**Calculated electron affinity, ionisation energy and minimum direct gap for films with (100) faces that contain oxygen**

Below are the electron affinity, ionisation energy and minimum direct gap of 11 films with (100) faces that contain oxygen. All values come from PBEsol calculations run in GPAW. Before the present calculations, each structure was relaxed with r2SCAN.

```
crystal,crystal structure,film,electron affinity (eV),ionisation energy (eV),minimum direct gap (eV)
CaSO4(100),Cmcm,10.5 Å,1.71,7.348,5.721
SiO2(100),rutile,6.3 Å,3.87,8.560,4.693
SiGeO4(100),P2_1,4.3 Å,3.69,8.089,4.489
Li2GeO3(100),Cmc2_1,9.7 Å,2.27,6.124,3.885
LaLuO3(100),P2_1/m,11.9 Å,1.97,5.273,3.350
PbHBrO(100),Pnma,7.3 Å,3.44,6.243,3.062
NaNO2(100),Imm2,5.3 Å,2.99,5.225,2.367
CdSeO4(100),Pmn2_1,13.1 Å,5.71,7.745,2.349
Ga2O3(100),C2/m,11.9 Å,5.06,7.167,2.118
HfSnO4(100),P2_1/m,11.3 Å,5.02,7.039,2.065
SnSiO4(100),P-42_1m,6.8 Å,5.43,7.431,1.999
```

Of the crystals in the table, CdSeO4(100) has the largest electron affinity, at 5.71 eV, and CaSO4(100) has the smallest electron affinity, at 1.71 eV. There is an inverse tendency: where the minimum direct gap is larger, the electron affinity is usually smaller. SiO2(100) is an exception to this: its minimum direct gap is larger than that of LaLuO3(100) (4.693 eV against 3.350 eV), yet its electron affinity is larger (3.87 eV against 1.97 eV). A close match in minimum direct gap (2.367 eV for NaNO2(100), 2.349 eV for CdSeO4(100)) does not carry over to electron affinity, which is 2.99 eV for NaNO2(100) and 5.71 eV for CdSeO4(100).